The table below lists the formation energy and mean nearest-neighbour distance of 18 crystals that contain antimony, calculated at the rVV10 level with the unnamed code. The mean atomic mass is derived from the formula, not from the calculations.

| crystal | structure | formation energy (eV/atom) | mean atomic mass (u) | mean nearest-neighbour distance (Å) |
|---|---|---|---|---|
| Bi4Sb2Te8S | C2/m | −0.2161 | 142.15 | 3.0910 |
| CdSb4Te7 | P-3m1 | −0.1511 | 124.39 | 3.0780 |
| GaSn2SbTe5 | P3m1 | −0.1993 | 118.54 | 3.0642 |
| GaAuSb2Te5 | P-3m1 | −0.1035 | 127.58 | 3.0150 |
| Ga2GeSb2Te7 | P3m1 | −0.1176 | 112.40 | 2.9663 |
| SbAsTe3 | C2/m | −0.0441 | 115.90 | 2.9626 |
| GeSnSb4Se8 | R-3m | −0.2895 | 93.58 | 2.8929 |
| GeBiSb3Se7 | P3m1 | −0.2837 | 99.97 | 2.8838 |
| GaGe2SbTeSe4 | P3m1 | −0.2430 | 86.69 | 2.8225 |
| Sb3As | Cm | 0.0521 | 110.05 | 2.7798 |
| GaGe2SbSe5 | P3m1 | −0.2864 | 81.29 | 2.7768 |
| Ga2GeSb2Se7 | P3m1 | −0.3015 | 84.03 | 2.7497 |
| Ga2GeSb2S7 | P3m1 | −0.4533 | 56.67 | 2.6086 |
| AlB2Sb3 | P3m1 | 0.5481 | 68.98 | 2.4212 |
| Ge2Sb2O5 | P-3m1 | −0.9333 | 52.09 | 2.3242 |
| Ga3Sb2As3N4 | P3m1 | 0.0847 | 61.12 | 2.2092 |
| GaB2Sb2P | Amm2 | 0.6426 | 60.97 | 2.1010 |
| AlB5Sb2N4 | P3m1 | 0.3999 | 31.72 | 1.8659 |

On the whole, crystals with a larger mean nearest-neighbour distance also have a higher mean atomic mass. Compare GeSnSb4Se8 with Sb3As: mean nearest-neighbour distance 2.8929 Å against 2.7798 Å, mean atomic mass 93.58 u against 110.05 u. Here the larger mean nearest-neighbour distance comes with a lower mean atomic mass, contrary to the tendency.